Crystals of four elements and their calculated minimum direct gap and formation energy

optPBE-vdW calculations with VASP were performed for 13 crystals of four elements, and the resulting minimum direct gap and formation energy are given in the table. Mean atomic masses were obtained from the formulae rather than from the calculations.

```json
[
  {"crystal": "Zn2SiSnAs4 (I-4)", "minimum direct gap (eV)": 0.172, "mean atomic mass (u)": 72.2, "formation energy (eV/atom)": -0.176},
  {"crystal": "ScGe2BiSe5 (R3m)", "minimum direct gap (eV)": 0.459, "mean atomic mass (u)": 88.2, "formation energy (eV/atom)": -0.676},
  {"crystal": "ScGe2SbTe5 (P3m1)", "minimum direct gap (eV)": 0.502, "mean atomic mass (u)": 105.6, "formation energy (eV/atom)": -0.415},
  {"crystal": "ScGe2BiTe5 (R3m)", "minimum direct gap (eV)": 0.559, "mean atomic mass (u)": 115.2, "formation energy (eV/atom)": -0.437},
  {"crystal": "ScGe2BiTe5 (P3m1)", "minimum direct gap (eV)": 0.749, "mean atomic mass (u)": 115.2, "formation energy (eV/atom)": -0.438},
  {"crystal": "Sc3AgAs2Te2 (P-4m2)", "minimum direct gap (eV)": 0.977, "mean atomic mass (u)": 81.0, "formation energy (eV/atom)": -0.805},
  {"crystal": "Al3SbAsP (Cm)", "minimum direct gap (eV)": 1.060, "mean atomic mass (u)": 51.4, "formation energy (eV/atom)": -0.473},
  {"crystal": "LaGaAu2O4 (C2/m)", "minimum direct gap (eV)": 1.067, "mean atomic mass (u)": 83.3, "formation energy (eV/atom)": -1.730},
  {"crystal": "Y3AgAs2Te2 (P-4m2)", "minimum direct gap (eV)": 1.234, "mean atomic mass (u)": 97.5, "formation energy (eV/atom)": -0.936},
  {"crystal": "LaInAu2O4 (C2/m)", "minimum direct gap (eV)": 1.309, "mean atomic mass (u)": 89.0, "formation energy (eV/atom)": -1.718},
  {"crystal": "LaAlAu2O4 (C2/m)", "minimum direct gap (eV)": 1.632, "mean atomic mass (u)": 78.0, "formation energy (eV/atom)": -2.079},
  {"crystal": "Ca2ScBiO6 (R-3)", "minimum direct gap (eV)": 2.210, "mean atomic mass (u)": 43.0, "formation energy (eV/atom)": -2.658},
  {"crystal": "LaScAu2O4 (C2/m)", "minimum direct gap (eV)": 2.453, "mean atomic mass (u)": 80.2, "formation energy (eV/atom)": -2.362}
]
```

With 2.453 eV, the minimum direct gap of LaScAu2O4 is the largest in the set. The smallest minimum direct gap, 0.172 eV, is calculated for Zn2SiSnAs4. As a general tendency, crystals whose formation energy is higher have a smaller minimum direct gap. This tendency is not followed by ScGe2BiTe5 (R3m) and ScGe2BiSe5. Although the formation energy of ScGe2BiTe5 (R3m) is higher (-0.437 eV/atom against -0.676 eV/atom), its minimum direct gap of 0.559 eV is larger than the 0.459 eV of ScGe2BiSe5. For the series LaAlAu2O4 1.632 eV, LaGaAu2O4 1.067 eV, LaInAu2O4 1.309 eV, obtained by moving one element down its group, the steps in minimum direct gap do not all have the same sign.